### Table of effective electron mass and formation energy for crystals that contain oxygen

This table contains 11 crystals that contain oxygen. Their effective electron mass and formation energy were not taken from experiment but calculated with SCAN in VASP 6.6.1.

```
crystal,structure,electron mass (mₑ),formation energy (eV/atom)
CsClO3,R3m,1.385,-0.904
NaPCO,R3m,1.380,-0.590
LaScO3,P3m1,1.026,-3.703
Sc3InO6,Pc,0.595,-3.350
BaSrZrSnO6,I-4,0.507,-3.106
ScInO3,Pna2_1,0.381,-2.836
LuSbO4,P2_12_12,0.374,-2.577
ZrAlAg2BO6,R3m,0.373,-2.189
KCdCClO3,P-6m2,0.361,-1.673
HfGeO4,Cmmm,0.361,-2.810
HfSnO3,P4mm,0.327,-2.743
```

Among the listed crystals, the formation energy of NaPCO is highest and that of LaScO3 is lowest, with −0.590 eV/atom and −3.703 eV/atom respectively. Within this set of crystals, the effective electron mass cannot be inferred from the formation energy, since no clear connection between the two is present. Of the crystals listed, 3 contain scandium. Their mean formation energy is −3.296 eV/atom, against −2.074 eV/atom for the remaining entries.